**Fermi velocity and mean nearest-neighbour distance of crystals of three elements**

The table holds 13 crystals of three elements with their Fermi velocity and mean nearest-neighbour distance, all calculated with r2SCAN+rVV10+SOC using the unnamed plane-wave code.

```
crystal  structure  mean Fermi velocity (×10⁵ m/s)  mean nearest-neighbour distance (Å)
AlWN2         P3m1                           2.382                                 1.89
ReTeS          R3m                           2.643                                 2.49
TaWN2         P3m1                           2.649                                 1.96
WMoN2         P3m1                           3.735                                 1.98
La2GaIn     P4/mmm                           3.897                                 3.30
NiIrSi2       Pmm2                           5.482                                 2.35
NiPdSi2       Pmm2                           6.513                                 2.35
AgPd2Sn      P-6m2                           7.000                                 2.68
AgAu2Sn      P-6m2                           7.918                                 2.76
Cu2AgSn      P-6m2                           9.176                                 2.53
InAg2Ge     P4/mmm                          11.025                                 2.95
InAg2Sn     P4/mmm                          12.010                                 3.07
InAg2Au     P4/mmm                          12.418                                 2.88
```

I see a tendency for the mean nearest-neighbour distance to be larger where the Fermi velocity is higher. Cu2AgSn and La2GaIn do not fit the trend: Fermi velocity 9.176 ×10⁵ m/s against 3.897 ×10⁵ m/s, yet mean nearest-neighbour distance 2.53 Å against 3.30 Å, so the mean nearest-neighbour distance of Cu2AgSn is smaller. The mean nearest-neighbour distance runs from 1.89 Å for AlWN2 up to 3.30 Å for La2GaIn.